# Crystals of three elements: density, minimum direct gap and formation energy

Below are 13 crystals of three elements. For each one, the table gives density, minimum direct gap and formation energy. The values come from LDA calculations in VASP 6.6.1.

```
crystal            density (g/cm³)  minimum direct gap (eV)  formation energy (eV/atom)
MgSiN2 (I-42d)               3.209                    3.567                     -1.4944
Na3ICl2 (P-6m2)              3.057                    2.275                     -1.7458
Si2CO6 (C2)                  3.013                    6.439                     -2.5073
WMoSe4 (P-6m2)               8.432                    1.391                     -0.6655
AlGa4As5 (R3m)               5.093                    0.658                     -0.3458
CaTi2O5 (Cmcm)               3.152                    2.772                     -3.4047
ZrSiO4 (I4_1/amd)            4.735                    5.051                     -3.5771
WTeO6 (P4mm)                 6.295                    1.430                     -1.7990
MgZrN2 (P3m1)                4.844                    2.913                     -1.6368
AgBiO2 (R-3m)                8.202                    1.996                     -0.9376
Sn3Se2S4 (P3m1)              5.221                    1.043                     -0.4421
Cd6TeSe5 (R3)                5.866                    0.431                     -0.4990
TiHg2Se4 (I-4)               7.117                    1.029                     -0.4466
```

Compare minimum direct gap and formation energy. In most cases, the crystal with the larger minimum direct gap has the lower formation energy. Compare MgSiN2 with WTeO6. MgSiN2 has the larger minimum direct gap: 3.567 eV against 1.430 eV. Its formation energy is higher, though: -1.4944 eV/atom against -1.7990 eV/atom.